The Debye temperature, elastic constant C12 and volume per atom shown for these 16 crystals that contain boron come from PBE calculations run in Quantum ESPRESSO.

```
crystal	elastic Debye temperature (K)	C12 (GPa)	volume per atom (Å³)
B3PN2 (I-4m2)	1438.5	50.3	7.7
InB3N4 (P-43m)	857.9	170.9	8.1
B2PN (P3m1)	1217.5	94.8	8.8
B2PN (R3m)	1210.8	100.0	8.9
AlB2PN2 (P3m1)	995.1	159.8	9.6
MgB2 (P6/mmm)	1036.9	52.5	9.6
VB (rock salt)	806.7	75.7	9.8
LiBF4 (P-43m)	391.9	23.1	10.4
BP (wurtzite)	1065.7	56.2	11.8
GaB3P4 (P-43m)	777.2	70.5	13.8
BAs (zinc blende)	672.3	64.5	14.0
B3SbAsP (P3m1)	638.9	48.6	14.6
AlB2AsP2 (P3m1)	669.5	44.3	15.3
AlB2SbP2 (P3m1)	566.6	47.7	17.0
Sc3InB (Pm-3m)	435.0	36.1	20.6
In3BP4 (P-43m)	349.9	55.8	22.0
```

The volume per atom mostly falls as the Debye temperature rises across the table. AlB2AsP2 has a higher Debye temperature than LiBF4 (669.5 K against 391.9 K). Its volume per atom, at 15.3 Å³, is nevertheless larger than the 10.4 Å³ of LiBF4. Of the crystals listed, B3PN2 has the highest Debye temperature, at 1438.5 K, and In3BP4 the lowest, at 349.9 K.